Here we list 13 point defects in crystals that contain lanthanum together with their change in volume per atom and distance to the site's neighbours. The values are results of PBE calculations that we run in SIESTA.

```
crystal     crystal structure                                              defect  change in volume (%)  mean distance to neighbours (Å)
LaY2                    P-6m2                                              25% Ca                   2.9                           3.7111
LaCu2Si2               I4/mmm                                              25% Pd                   2.2                           2.4793
KLaTi2O6                 Amm2                                             8.33% F                   0.8                           2.1738
La2AuPt                  Amm2                                            12.5% Sr                   0.6                           3.2408
Ba2LaCu3O7               Pmmm                           N-doped, cell of 26 atoms                   0.2                           1.9116
LaAuSn                 P6_3mc  16.7% Li, +1.2% biaxial strain in the (0001) plane                   0.0                           3.0665
LaCu2Sn2               P4/nmm                                              25% Sb                  -0.1                           2.6427
La2PbS4                 I-42d                          Au-doped, cell of 28 atoms                  -0.2                           3.0365
La                        hcp   6.25% Y, +0.8% biaxial strain in the (0001) plane                  -0.2                           3.7127
NaLaMg4Bi4               P2/m                                            12.5% Te                  -0.2                           3.1950
LaZr3Si4                   Pm  16.7% Nb, −0.75% biaxial strain in the (001) plane                  -1.3                           2.7714
KLaF4                  Pmn2_1                          Na-doped, cell of 24 atoms                  -2.6                           2.3932
KLaO2                    R-3m                                              25% Zr                  -6.2                           2.1908
```

Sorting by distance to the site's neighbours does not bring the change in volume per atom values into any clear order. Averaging the distance to the site's neighbours gives 2.0921 Å over the 3 crystals that contain oxygen and 3.0249 Å over the others.

A nearly equal distance to the site's neighbours (2.1738 Å for KLaTi2O6 with 8.33% F, 2.1908 Å for KLaO2 with 25% Zr) does not bring a similar change in volume per atom here, since the values are 0.8 % and -6.2 %. For distance to the site's neighbours, the values run between 1.9116 Å for N-doped Ba2LaCu3O7 and 3.7127 Å for La with 6.25% Y.